Calculations with PBE0@PBE, carried out in GPAW 26.7.0, gave the band gap and ionisation energy of 9 films that contain magnesium shown in the table. Prior to these calculations, the structures were relaxed with PBEsol.

```
crystal         crystal structure    film  band gap (eV)  ionisation energy (eV)
KMgSb(10-10)               P6_3mc   4.2 Å          2.150                     4.3
Mg3P2(11-20)                P-3m1   8.3 Å          2.265                     5.1
Sr2MgH6(10-10)              P-3m1   9.4 Å          3.074                     3.8
MgZn4S5(100)                  I-4   8.6 Å          3.550                     7.2
MgZnO2(001)              I4_1/amd   8.5 Å          3.849                     6.3
MgZnTe2(11-20)                R3m   4.4 Å          4.126                     6.6
MgCdS2(11-20)                P3m1   8.2 Å          4.216                     7.4
Mg2ZnO3(001)               I4/mmm  19.0 Å          4.777                     6.4
MgGeO3(0001)                  R-3   9.2 Å          6.270                     7.6
```

The ionisation energy ranged from 3.8 eV for Sr2MgH6(10-10) to 7.6 eV for MgGeO3(0001). In most cases, a larger band gap was accompanied by a higher ionisation energy. An exception was Mg2ZnO3(001), whose band gap of 4.777 eV exceeded the 3.550 eV of MgZn4S5(100), while its ionisation energy of 6.4 eV was lower than the 7.2 eV of MgZn4S5(100).